Calculations with revPBE in ABINIT 10.8.3 gave the band gaps shown here for 9 crystals of four elements. Lattice parameters and atomic positions come from an earlier relaxation with r2SCAN. Mean atomic mass: obtained from the formula, not computed.

```
crystal,band gap (eV),mean atomic mass (u)
PtIrWMo (Pmm2),0.0,166.77
CsSnIBr2 (P4/mmm),0.4,107.67
AlAuSeS (Cc),1.6,83.75
TaW2Mo3C6 (P3m1),0.0,75.71
K6TaNbSe8 (R3),1.9,71.26
K6NbSbSe8 (R3),1.6,67.56
AlAgSeS (Cc),1.7,61.47
AlCuSeS (Cc),1.5,50.39
TiMoCN (R3m),0.0,42.46
```

The data give no consistent trend of mean atomic mass with band gap.